We calculated the band gap and density of 9 crystals that contain gallium. The method was PBEsol. The program was the unnamed code. The results are collected in the table below.

```
crystal	band gap (eV)	density (g/cm³)
Ga2InBSb4 (Pmm2)	0.000	5.791
AlGaInAs2P (Cc)	0.899	4.625
LiGaAu (half-Heusler)	0.000	8.375
GaInTe3 (R32)	0.000	6.373
Ga2InN3 (C222_1)	0.752	6.496
La2GaAg3O6 (C2/m)	2.069	6.498
Sc3GaIn2N6 (C2/m)	1.730	6.322
VGaCu4O8 (I-4m2)	0.000	5.467
Al2GaInSbAs3 (P1)	0.353	4.754
```

The density hardly differs between Ga2InN3 (6.496 g/cm³) and La2GaAg3O6 (6.498 g/cm³). The band gap differs clearly: 0.752 eV for Ga2InN3, 2.069 eV for La2GaAg3O6. Sorting the crystals by density does not sort them by band gap. No clear link between the two appears here. Band gaps from PBEsol are usually on the small side. Measurements tend to give larger values.